### Calculated density of states near the Fermi level and elastic constant C33 for crystals that contain phosphorus

Here we look at 7 crystals that contain phosphorus. For each one the table gives density of states near the Fermi level and elastic constant C33, calculated with PBEsol using CP2K 2026.2.

```json
[
  {"crystal": "SnPbPCl", "structure": "R3m", "DOS within 0.2 eV of the Fermi level (states/eV per atom)": 0.060, "C33 (GPa)": 55.13},
  {"crystal": "GeSnPCl", "structure": "R3m", "DOS within 0.2 eV of the Fermi level (states/eV per atom)": 0.068, "C33 (GPa)": 66.46},
  {"crystal": "Cd3P2", "structure": "P-3m1", "DOS within 0.2 eV of the Fermi level (states/eV per atom)": 0.194, "C33 (GPa)": 97.22},
  {"crystal": "AlInSbP", "structure": "P3m1", "DOS within 0.2 eV of the Fermi level (states/eV per atom)": 0.105, "C33 (GPa)": 114.93},
  {"crystal": "In2Ni3PBr", "structure": "R3m", "DOS within 0.2 eV of the Fermi level (states/eV per atom)": 0.483, "C33 (GPa)": 158.45},
  {"crystal": "ScAlP2", "structure": "P4/mmm", "DOS within 0.2 eV of the Fermi level (states/eV per atom)": 0.179, "C33 (GPa)": 196.95},
  {"crystal": "Ta2PC", "structure": "P6_3/mmc", "DOS within 0.2 eV of the Fermi level (states/eV per atom)": 0.286, "C33 (GPa)": 446.72}
]
```

On the whole, a higher elastic constant C33 goes with a higher density of states near the Fermi level in this table. A few crystals may not follow this. The tendency does not hold everywhere. Take AlInSbP and Cd3P2. The elastic constant C33 of AlInSbP is 114.93 GPa and that of Cd3P2 is 97.22 GPa, so AlInSbP has the higher elastic constant C33. Even so, the density of states near the Fermi level of AlInSbP is lower than that of Cd3P2, 0.105 states/eV per atom compared with 0.194 states/eV per atom. The density of states near the Fermi level is highest for In2Ni3PBr (0.483 states/eV per atom) and lowest for SnPbPCl (0.060 states/eV per atom).